For 11 crystals of space group Cm that contain carbon, we calculated mean nearest-neighbour distances with AM05 in SIESTA 5.4.2. The results are in the table. The mean atomic mass is not a calculated result. It follows from the formula.

| crystal | mean nearest-neighbour distance (Å) | mean atomic mass (u) |
|---|---|---|
| KLaC2O6 | 1.5518 | 29.8 |
| Si5C7 | 1.7310 | 18.7 |
| SiC | 1.7481 | 20.0 |
| Ti3Mo3C5 | 2.0561 | 44.7 |
| SiGe4C | 2.1771 | 55.1 |
| TaNb2CO2 | 2.2137 | 68.5 |
| TaNb2CN2 | 2.2153 | 67.8 |
| SiGe8SnC2 | 2.2192 | 62.7 |
| Ge4SnC | 2.2834 | 70.2 |
| TaNb2P2C | 2.3331 | 73.5 |
| Si8GeSn6C | 2.3570 | 63.8 |

Across the table, the mean nearest-neighbour distance ranges from 1.5518 Å for KLaC2O6 to 2.3570 Å for Si8GeSn6C. A higher mean atomic mass tends to go with a larger mean nearest-neighbour distance. Not all crystals follow this. TaNb2CO2 has a higher mean atomic mass than SiGe8SnC2, 68.5 u against 62.7 u. Its mean nearest-neighbour distance, 2.2137 Å, is still smaller than the 2.2192 Å of SiGe8SnC2.